# Mean nearest-neighbour distance, density of states near the Fermi level and Fermi velocity in a set of crystals that contain scandium

All of the numbers in the following table come from calculations with RPBE, run in GPAW. They give the mean nearest-neighbour distance, density of states near the Fermi level and Fermi velocity of 6 crystals that contain scandium.

| crystal | structure | mean nearest-neighbour distance (Å) | DOS within 0.2 eV of the Fermi level (states/eV per atom) | mean Fermi velocity (×10⁵ m/s) |
|---|---|---|---|---|
| ScBi | rock salt | 3.044 | 0.195 | 5.85 |
| ScPt | CsCl type | 2.881 | 0.625 | 6.89 |
| ScSb | rock salt | 2.967 | 0.178 | 6.35 |
| ScRu | CsCl type | 2.803 | 0.994 | 4.84 |
| ScPd3 | Cu3Au type | 2.858 | 0.622 | 3.81 |
| ScGa | CsCl type | 2.937 | 0.494 | 4.16 |

Reading down the column, we find that the mean nearest-neighbour distance is largest for ScBi, at 3.044 Å, and smallest for ScRu, at 2.803 Å. There is a clear inverse trend between the density of states near the Fermi level and the mean nearest-neighbour distance. On the whole, the crystals with a higher density of states near the Fermi level show a smaller mean nearest-neighbour distance. Not every pair follows the trend, however. ScBi has a higher density of states near the Fermi level than ScSb, with 0.195 states/eV per atom compared with 0.178 states/eV per atom, but its mean nearest-neighbour distance of 3.044 Å is larger than the 2.967 Å of ScSb.